This table holds calculated values of volume per atom and density for 7 crystals of three elements. The calculations used PBE and were run in GPAW. The mean atomic mass column is computed from the chemical formula alone.

```
crystal   structure  mean atomic mass (u)  volume per atom (Å³)  density (g/cm³)
Ta2NbO6       P-3m1                  61.2                10.363             9.81
Al2CuRh     Heusler                  55.1                13.597             6.73
CoPtF4         Cmmm                  55.0                13.633             6.70
SrSnO3         Pnma                  50.9                13.682             6.17
Ti3NiSi4     Pmc2_1                  39.3                14.393             4.54
Ta3SbS10       P4mm                  70.4                38.744             3.02
CsPbI3       I4/mcm                 144.2                50.737             4.72
```

The volume per atom is largest for CsPbI3 at 50.737 Å³ and smallest for Ta2NbO6 at 10.363 Å³. Crystals with a higher density mostly have a smaller volume per atom. An exception appears between CsPbI3 (density 4.72 g/cm³, volume per atom 50.737 Å³) and Ti3NiSi4 (density 4.54 g/cm³, volume per atom 14.393 Å³). The density is higher for CsPbI3, but its volume per atom is larger. Why is CsPbI3 denser than Ti3NiSi4 when its atoms occupy more volume? Its atoms are heavier on average, at 144.2 u versus 39.3 u, and that accounts for the difference. Measured volumes are usually slightly smaller than those from PBE, so the densities here are likely slightly too low.